### Degree of spin polarisation near the Fermi level and net spin moment per atom of crystals of four elements

The degree of spin polarisation near the Fermi level and net spin moment per atom shown here for 14 crystals of four elements were obtained by calculation, with PBEsol as the method and SIESTA 5.4.2 as the program. The crystal structures were relaxed beforehand with r2SCAN.

```
crystal      structure  degree of spin polarisation (%)  net moment per atom (μB)
Nb3Co3Si2Ge        P-6                             9.74                       0.1
AlInFe4B4         Cmmm                            14.10                       0.5
KLaRu2O6         I-42m                            15.08                       0.3
Ca2LiRuO6         I4/m                            16.77                       0.0
Ca2ZrRuO6       P4/mmm                            19.69                       0.2
SrCaRu2O6        I-42m                            23.87                       0.3
BaZrFe2O6       P4/mmm                            60.29                       0.6
LuFe2BiO6       P4/mmm                            60.71                       0.6
Ba2TaRuO6        Fm-3m                            71.91                       0.1
Rb2ZnCuCl6       P-3m1                            94.63                       0.1
Ba2CoMoO6        Fm-3m                            99.94                       0.3
SrSc2FeO6          R-3                           100.00                       0.2
BaSc2FeO6          R-3                           100.00                       0.2
CaSc2FeO6          R-3                           100.00                       0.2
```

Among the crystals, 3 contain scandium. Their mean degree of spin polarisation near the Fermi level is 100.00 %, whereas that of the others is 44.25 %. Between the degree of spin polarisation near the Fermi level and the net spin moment per atom there is no clear relation in this table.